Each row of the table corresponds to one of 12 crystals that contain bismuth and gives its minimum optical phonon frequency, band gap and maximum zone-centre phonon frequency without LO shift. The values were calculated with HSE06 using the unnamed code.

```
crystal             min. optical phonon at Γ (cm⁻¹)  band gap (eV)  max. phonon at Γ, no LO shift (cm⁻¹)
MgBi2O6 (C2/m)                                 −149           1.55                                   714
Tl4Bi3Sb (I4/mmm)                               −87           0.00                                    79
Bi4TeSO4 (Cmmm)                                 −60           0.87                                   478
CuBiO2 (R-3m)                                   −49           1.70                                   626
Lu2BiAs (P4/nmm)                                −32           0.00                                   220
Sr2ScBiO6 (R-3)                                 −31           3.95                                   732
Bi2SO2 (Pnnm)                                    17           1.60                                   565
InBi2BrO4 (P4/mmm)                               28           2.52                                   566
ZnBiAsSe (R3m)                                   30           0.57                                   231
NbBiO4 (P2/c)                                    46           3.34                                   761
BiFeO3 (R3c)                                     76           3.51                                   675
SrBiAsO6 (P312)                                 119           3.40                                   683
```

Looking at the band gap and the maximum zone-centre phonon frequency without LO shift side by side, the two tend to increase together: a larger band gap mostly comes with a higher maximum zone-centre phonon frequency without LO shift. An example that runs the other way is InBi2BrO4, whose band gap of 2.52 eV is larger than the 1.55 eV of MgBi2O6, while its maximum zone-centre phonon frequency without LO shift, 566 cm⁻¹, is lower than the 714 cm⁻¹ found for MgBi2O6. For the 9 crystals that contain oxygen, the mean band gap comes to 2.49 eV, against 0.19 eV for the other entries. The phonon frequencies are tabulated with imaginary values written as negative numbers, and a structure with such a value is not stable in this form.